What we had here were 9 crystals of space group P-43m that contain selenium, and for each of them we calculated the lattice parameter a, elastic constant C44 and transverse speed of sound with Stillinger-Weber, using LAMMPS.

| crystal | a (Å) | C44 (GPa) | transverse speed of sound (km/s) |
|---|---|---|---|
| Zn4SeS3 | 5.50 | 36.8 | 2.70 |
| Zn3CdSe4 | 5.76 | 35.0 | 2.38 |
| Zn4TeSe3 | 5.79 | 38.8 | 2.48 |
| Hg4SeS3 | 5.91 | 27.5 | 1.70 |
| ZnCd3Se4 | 5.96 | 36.5 | 2.37 |
| Zn4Te3Se | 5.99 | 30.2 | 2.15 |
| Hg4TeSe3 | 6.18 | 21.1 | 1.46 |
| Hg4Te3Se | 6.37 | 18.5 | 1.37 |
| Cd4Te3Se | 6.37 | 25.8 | 1.94 |

Looking down the transverse speed of sound column, Zn4SeS3 came out on top with 2.70 km/s, while Hg4Te3Se was at the other end with 1.37 km/s. Crystals whose transverse speed of sound was higher usually had an elastic constant C44 that was higher as well, with some exceptions. An exception we marked was Zn4SeS3. Its transverse speed of sound of 2.70 km/s was higher than the 2.48 km/s of Zn4TeSe3, but its elastic constant C44 of 36.8 GPa came out lower than the 38.8 GPa of Zn4TeSe3. When we split the table, the 3 crystals that contain mercury averaged a transverse speed of sound of 1.51 km/s and the rest one of 2.34 km/s. Going down the group in the series Zn4Te3Se 2.15 km/s, Cd4Te3Se 1.94 km/s, Hg4Te3Se 1.37 km/s, the transverse speed of sound fell at every step.